Values of maximum gap near the Fermi level and change in volume per atom for 11 point defects in crystals that contain silicon follow. They were calculated with PBEsol in the unnamed code.

| crystal | crystal structure | defect | max. gap near the Fermi level (eV) | change in volume (%) |
|---|---|---|---|---|
| TiNi4SiO8 | F-43m | Ga-doped, cell of 28 atoms | 0.8 | 0.8 |
| LuScSi2O7 | C2 | P-doped, cell of 33 atoms | 2.5 | 3.3 |
| ZnAg2SiO4 | Pc | Ga-doped, cell of 32 atoms | 0.4 | 0.9 |
| Si9Ge | Cm | P-doped, cell of 30 atoms | 0.5 | -0.9 |
| SrSiO3 | C2/c | S-doped, cell of 30 atoms | 4.1 | 4.9 |
| Si3Ge | R3m | 4.17% Ga, +1% biaxial strain in the (0001) plane | 0.4 | 0.4 |
| SiB3 | Imma | Se-doped, cell of 64 atoms | 1.0 | 1.0 |
| SiGe5N8 | I-4 | O-doped, cell of 28 atoms | 1.5 | 1.5 |
| Si2CO6 | C2 | 12.5% Sb | 3.7 | 5.3 |
| Si3GeO8 | P2/m | In-doped, cell of 48 atoms | 3.5 | 3.8 |
| Ni2SiO4 | spinel | Nb-doped, cell of 28 atoms | 0.7 | 4.2 |

At 5.3 %, the change in volume per atom of Si2CO6 with 12.5% Sb is the largest change in volume per atom in the table. At -0.9 %, that of P-doped Si9Ge is the smallest change in volume per atom. Where the maximum gap near the Fermi level is larger, the change in volume per atom is mostly larger as well. The trend does not hold for O-doped SiGe5N8 and Nb-doped Ni2SiO4. O-doped SiGe5N8 has the larger maximum gap near the Fermi level, 1.5 eV against 0.7 eV, but its change in volume per atom is smaller, 1.5 % against 4.2 %.